### Mean nearest-neighbour distance and formation energy of crystals of space group P4/nmm

Calculated values (r2SCAN-L, VASP) of the mean nearest-neighbour distance and formation energy for 6 crystals of space group P4/nmm follow.

| crystal | mean nearest-neighbour distance (Å) | formation energy (eV/atom) |
|---|---|---|
| CaCu2Sn2 | 2.7435 | -0.28 |
| TaAlN | 2.3206 | -0.65 |
| TaNbN | 2.2461 | -0.78 |
| TaCrN | 2.1150 | -0.83 |
| TaMoN | 2.2037 | -0.84 |
| TiTaN | 2.2227 | -0.86 |

As a rule, a higher formation energy goes with a larger mean nearest-neighbour distance, though not in every case. An exception: TaCrN, with formation energy -0.83 eV/atom, has a mean nearest-neighbour distance of 2.1150 Å, while TiTaN, with formation energy -0.86 eV/atom, has 2.2227 Å. So TaCrN has the higher formation energy, but its mean nearest-neighbour distance is smaller. Of all entries, CaCu2Sn2 has the largest mean nearest-neighbour distance, at 2.7435 Å, and TaCrN the smallest, at 2.1150 Å.